This table collects SevenNet-l3i5 results for the maximum zone-centre phonon frequency without LO shift, bulk modulus and Young's modulus of 13 crystals that contain platinum. I performed the calculations with SevenNet. The column of mean atomic masses reflects only the composition given by each formula, not the calculations.

```
crystal             max. phonon at Γ, no LO shift (cm⁻¹)  mean atomic mass (u)  bulk modulus (GPa)  Young's modulus (GPa)
CoPd2PtSi4 (Pm)                                    392.3                    72               166.1                    115
Al4CoNiPt2 (Pm)                                    347.8                    77               168.8                    136
NiPt2Si6 (Immm)                                    339.9                    69               156.3                     54
Al3Ga3Ni2Pt2 (Pm)                                  325.4                    80               132.1                    103
CoNi6Pt (P4/mmm)                                   285.0                    76               232.9                    219
CoNi3PdPt3 (P-4m2)                                 265.5                   116               246.9                    213
MnCoPd3Pt3 (Pmm2)                                  225.4                   127               189.6                    198
Al2Pt9Ge (P-3m1)                                   224.6                   157               214.1                    170
PdPtGe (P-62m)                                     220.9                   125               157.7                     62
AuPtGe2 (Pnnm)                                     212.3                   134               111.0                     47
PdPtGe2 (Pmc2_1)                                   211.4                   112               121.1                     70
FePt3 (Cu3Au type)                                 188.6                   160               301.8                    276
Pt4PbBi2Sb (Pmm2)                                  163.5                   191               100.0                     72
```

A higher mean atomic mass mostly goes along with a lower maximum zone-centre phonon frequency without LO shift in this set. An exception: MnCoPd3Pt3 has a higher mean atomic mass than PdPtGe2 (127 u against 112 u), yet its maximum zone-centre phonon frequency without LO shift of 225.4 cm⁻¹ is higher than the 211.4 cm⁻¹ of PdPtGe2. Among the crystals, 5 contain nickel. Their mean maximum zone-centre phonon frequency without LO shift is 312.7 cm⁻¹, compared with 229.9 cm⁻¹ for the others.